**Crystals of space group P2/m: calculated Fermi velocity and density of states near the Fermi level**

Calculations with SCAN in VASP provide the Fermi velocity and density of states near the Fermi level of the 13 crystals of space group P2/m compiled below. The calculations used structures previously relaxed with PBEsol. The mean atomic mass is not a result of the calculations but follows directly from the chemical formula.

| crystal | mean Fermi velocity (×10⁵ m/s) | DOS within 0.2 eV of the Fermi level (states/eV per atom) | mean atomic mass (u) |
|---|---|---|---|
| TaMo3 | 7.634 | 0.41 | 117 |
| AlNiCu2 | 5.613 | 0.43 | 53 |
| NbMo3 | 7.500 | 0.46 | 95 |
| CdAuPdPt | 6.121 | 0.47 | 153 |
| WMo3 | 7.863 | 0.51 | 118 |
| FeNiPt2 | 4.713 | 0.63 | 126 |
| TaNbW2 | 6.190 | 0.64 | 160 |
| FeCo2Ni | 3.662 | 0.70 | 58 |
| Fe2NiPt | 3.566 | 0.77 | 91 |
| NiMo3 | 3.687 | 0.83 | 87 |
| Fe2NiIr | 3.202 | 0.87 | 91 |
| Fe2NiRu | 2.961 | 0.92 | 68 |
| MnFe2Ni | 2.505 | 0.96 | 56 |

With 7.863 ×10⁵ m/s, WMo3 shows the highest Fermi velocity of the crystals listed, whereas MnFe2Ni shows the lowest Fermi velocity, 2.505 ×10⁵ m/s. For the majority of entries, a higher Fermi velocity is accompanied by a lower density of states near the Fermi level. Comparing WMo3 with AlNiCu2 gives a counterexample. The Fermi velocity of WMo3 (7.863 ×10⁵ m/s) exceeds that of AlNiCu2 (5.613 ×10⁵ m/s), while the density of states near the Fermi level of WMo3 (0.51 states/eV per atom) is higher than that of AlNiCu2 (0.43 states/eV per atom).